### Calculated formation energy, density and volume per atom of crystals that contain palladium

Below are 16 crystals that contain palladium. Their formation energy, density and volume per atom were computed at the PBEsol level with Quantum ESPRESSO.

```json
[
  {"crystal": "PdPtSi", "structure": "Amm2", "formation energy (eV/atom)": -0.72, "density (g/cm³)": 12.92, "volume per atom (Å³)": 14.1},
  {"crystal": "PdIr2RuGe4", "structure": "Pm", "formation energy (eV/atom)": -0.37, "density (g/cm³)": 12.07, "volume per atom (Å³)": 15.2},
  {"crystal": "Fe3CoAuPd", "structure": "Amm2", "formation energy (eV/atom)": 0.05, "density (g/cm³)": 11.48, "volume per atom (Å³)": 12.8},
  {"crystal": "FePd3", "structure": "Cu3Au type", "formation energy (eV/atom)": -0.10, "density (g/cm³)": 11.09, "volume per atom (Å³)": 14.0},
  {"crystal": "CuAgPd2", "structure": "Heusler", "formation energy (eV/atom)": 0.00, "density (g/cm³)": 11.07, "volume per atom (Å³)": 14.4},
  {"crystal": "Pd2B", "structure": "I4/mcm", "formation energy (eV/atom)": -0.14, "density (g/cm³)": 10.72, "volume per atom (Å³)": 11.5},
  {"crystal": "TiPd3", "structure": "I4/mmm", "formation energy (eV/atom)": -0.64, "density (g/cm³)": 10.46, "volume per atom (Å³)": 14.6},
  {"crystal": "NiAg4PdSn2", "structure": "Pm", "formation energy (eV/atom)": -0.09, "density (g/cm³)": 10.44, "volume per atom (Å³)": 16.6},
  {"crystal": "CoNi2Pd", "structure": "P2/m", "formation energy (eV/atom)": 0.08, "density (g/cm³)": 10.10, "volume per atom (Å³)": 11.6},
  {"crystal": "MnFeNi5Pd", "structure": "P4/mmm", "formation energy (eV/atom)": -0.07, "density (g/cm³)": 9.35, "volume per atom (Å³)": 11.3},
  {"crystal": "PdPtAs4", "structure": "P2_1/c", "formation energy (eV/atom)": -0.44, "density (g/cm³)": 9.29, "volume per atom (Å³)": 17.9},
  {"crystal": "MnPdGe", "structure": "P-62m", "formation energy (eV/atom)": -0.31, "density (g/cm³)": 9.09, "volume per atom (Å³)": 14.2},
  {"crystal": "ZrPd", "structure": "CsCl type", "formation energy (eV/atom)": -0.60, "density (g/cm³)": 9.07, "volume per atom (Å³)": 18.1},
  {"crystal": "BaPd2SbP", "structure": "P4mm", "formation energy (eV/atom)": -0.75, "density (g/cm³)": 7.42, "volume per atom (Å³)": 22.5},
  {"crystal": "Cs2Pd2PtSe4", "structure": "Fmmm", "formation energy (eV/atom)": -0.73, "density (g/cm³)": 6.46, "volume per atom (Å³)": 28.2},
  {"crystal": "Cs2Pd3S4", "structure": "Fmmm", "formation energy (eV/atom)": -0.80, "density (g/cm³)": 5.10, "volume per atom (Å³)": 25.8}
]
```

A tendency appears when we sort by the formation energy. As the formation energy becomes higher, the volume per atom mostly becomes smaller. NiAg4PdSn2 and PdPtSi run against this tendency. Although NiAg4PdSn2 has the higher formation energy (−0.09 eV/atom, compared with −0.72 eV/atom for PdPtSi), its volume per atom of 16.6 Å³ is larger than the 14.1 Å³ of PdPtSi. We find the same kind of exception for CuAgPd2 and Pd2B. Here CuAgPd2 has the higher formation energy, 0.00 eV/atom compared with −0.14 eV/atom. Its volume per atom should then follow the tendency. Instead, the volume per atom of CuAgPd2 is larger, at 14.4 Å³ compared with 11.5 Å³ for Pd2B. For PdPtSi and Cs2Pd2PtSe4, the formation energy is almost the same, at −0.72 eV/atom and −0.73 eV/atom. The volume per atom is clearly different. It is 14.1 Å³ for PdPtSi and 28.2 Å³ for Cs2Pd2PtSe4. For Cs2Pd2PtSe4 the volume per atom is 28.2 Å³, the largest value in the table. For MnFeNi5Pd it is 11.3 Å³, the smallest value.

Not every crystal in this list may be possible to make. Calculations of this kind do not answer that question. Some exist only on paper.